Point defects in crystals that contain titanium: maximum shift of a host atom and density of states near the Fermi level

Here you will find 9 point defects in crystals that contain titanium, each with its maximum shift of a host atom and density of states near the Fermi level as calculated in Quantum ESPRESSO at the PBEsol level.

| crystal | crystal structure | defect | max. shift of a host atom (Å) | DOS within 0.4 eV of the Fermi level (states/eV per atom) |
|---|---|---|---|---|
| Zr2HfTiN4 | R3m | Ti vacancy, cell of 31 atoms | 0.1 | 0.291 |
| Ti5Ge3 | P6_3/mcm | Ge interstitial, cell of 33 atoms | 0.2 | 0.672 |
| TiSi2 | Fddd | B interstitial, cell of 37 atoms | 0.3 | 0.310 |
| HfTiN2 | P4/mmm | Hf-on-Ti antisite, cell of 32 atoms | 0.1 | 0.361 |
| Sr2TiNbO6 | Fm-3m | Sr vacancy, cell of 29 atoms | 0.1 | 0.129 |
| ZrTi2N3 | P-3m1 | N vacancy (next to 3 Ti and 3 Zr), cell of 23 atoms | 0.1 | 0.407 |
| TiNb2AlC2 | P3m1 | Al vacancy (next to 6 Al, 3 Nb and 3 Ti), cell of 47 atoms | 0.1 | 0.435 |
| Ti3AlN4 | P-43m | N vacancy, cell of 31 atoms | 0.1 | 0.564 |
| TiTaNbC3 | Imm2 | Nb-on-Ti antisite, cell of 30 atoms | 0.0 | 0.314 |

No clear link between the density of states near the Fermi level and the maximum shift of a host atom shows up in these results.